Calculated lattice parameter a and band gap for crystals of space group P-3m1 that contain sulfur

Below are the lattice parameter a and band gap of 6 crystals of space group P-3m1 that contain sulfur. Every value was computed with PBE using CP2K 2026.2. As is usual with PBE, the calculated band gaps are likely to be smaller than the measured values.

```json
[
  {"crystal": "Zn2PbSe2S", "a (Å)": 3.916, "band gap (eV)": 0.000},
  {"crystal": "Bi2SO2", "a (Å)": 4.030, "band gap (eV)": 1.458},
  {"crystal": "Ti2InS3", "a (Å)": 3.479, "band gap (eV)": 0.000},
  {"crystal": "Zr2InS3", "a (Å)": 3.683, "band gap (eV)": 0.000},
  {"crystal": "Hf2InS3", "a (Å)": 3.626, "band gap (eV)": 0.000},
  {"crystal": "Mg2PbSe2S", "a (Å)": 4.006, "band gap (eV)": 1.078}
]
```

The band gap and the lattice parameter a go roughly together in this table, in that a larger band gap usually comes with a larger lattice parameter a. Replacing one element by the one below it in its group gives the series Ti2InS3 3.479 Å, Zr2InS3 3.683 Å, Hf2InS3 3.626 Å, and the lattice parameter a follows no consistent direction.

Of all the entries, Bi2SO2 comes out with the largest lattice parameter a (4.030 Å) and Ti2InS3 with the smallest lattice parameter a (3.479 Å). Averaged over the 3 entries that contain indium, the lattice parameter a comes to 3.596 Å, against 3.984 Å for the remaining crystals.